**Crystals that contain phosphorus and their density and mean nearest-neighbour distance**

Below are 6 crystals that contain phosphorus. The columns give their density and mean nearest-neighbour distance. These values come from GFN1-xTB calculations in tblite 0.8.0. Unlike the other values, the mean atomic mass is not computed. It comes from the formula alone.

```
crystal	structure	mean atomic mass (u)	density (g/cm³)	mean nearest-neighbour distance (Å)
In4AsP3	R-3m	78.4	6.562	2.69
AlIn6P7	R3m	66.6	4.291	2.54
AlGa3As3P	Cm	61.5	4.432	2.43
Al3InP4	R3m	40.0	2.921	2.42
Al2GaInP4	Cm	45.3	3.311	2.41
Al6SbAs2P3	Pm	43.9	3.326	2.39
```

In4AsP3 has the highest density in the table, at 6.562 g/cm³. Al3InP4 has the lowest, at 2.921 g/cm³. Crystals with a higher mean atomic mass mostly have a higher density as well. This is a tendency, not a strict rule. AlIn6P7 and AlGa3As3P go against this tendency. AlIn6P7 has the higher mean atomic mass, 66.6 u against 61.5 u. Yet its density is lower, 4.291 g/cm³ against 4.432 g/cm³. Why is AlIn6P7 less dense than AlGa3As3P despite its heavier atoms? The answer is the volume per atom. It is 25.779 Å³ for AlIn6P7 and 23.037 Å³ for AlGa3As3P. Density is the mean atomic mass over this volume. The volume difference is the whole reason. Among the crystals here, 3 contain arsenic. For these, the density averages 4.773 g/cm³. For all others it averages 3.508 g/cm³.